We used VASP 6.6.1 with PBE to calculate the density of states near the Fermi level, distance to the site's neighbours and change in volume per atom of 8 point defects in crystals that contain nitrogen, and the table summarizes what came out.

| crystal | crystal structure | defect | DOS within 0.4 eV of the Fermi level (states/eV per atom) | mean distance to neighbours (Å) | change in volume (%) |
|---|---|---|---|---|---|
| NbCrN | P4/nmm | 12.5% Cu, −1.2% biaxial strain in the (001) plane | 0.448 | 2.2694 | 0.585 |
| TaNb2CN2 | Immm | 25% Hf | 0.376 | 2.2323 | 1.637 |
| ZrTiN2 | P4/mmm | 12.5% O | 0.379 | 2.3473 | 0.774 |
| Zr2Hf2CN3 | R3m | Se-doped, cell of 32 atoms | 0.288 | 2.5439 | 4.093 |
| Zr2Hf5N7 | R-3m | 20% Pb | 0.215 | 3.1192 | 13.901 |
| HfTiN2 | Cmmm | V-doped, cell of 24 atoms | 0.410 | 2.2042 | -0.295 |
| Fe3N | P6_322 | 25% B | 0.830 | 1.9744 | 1.163 |
| Ta4CN2 | I4/mmm | 25% O | 0.397 | 2.2805 | 0.569 |

Fe3N with 25% B stands out with the highest density of states near the Fermi level, 0.830 states/eV per atom, whereas the lowest value, 0.215 states/eV per atom, is found for Zr2Hf5N7 with 20% Pb. On the whole, crystals with a higher density of states near the Fermi level tend to have a smaller distance to the site's neighbours, although the trend is not without exceptions. A counterexample is Ta4CN2 with 25% O, whose density of states near the Fermi level (0.397 states/eV per atom) is higher than that of TaNb2CN2 with 25% Hf (0.376 states/eV per atom) but whose distance to the site's neighbours (2.2805 Å) is larger than the value for TaNb2CN2 with 25% Hf (2.2323 Å). Taken as a group, the 3 crystals that contain zirconium average 0.294 states/eV per atom in density of states near the Fermi level, against 0.492 states/eV per atom for all other entries.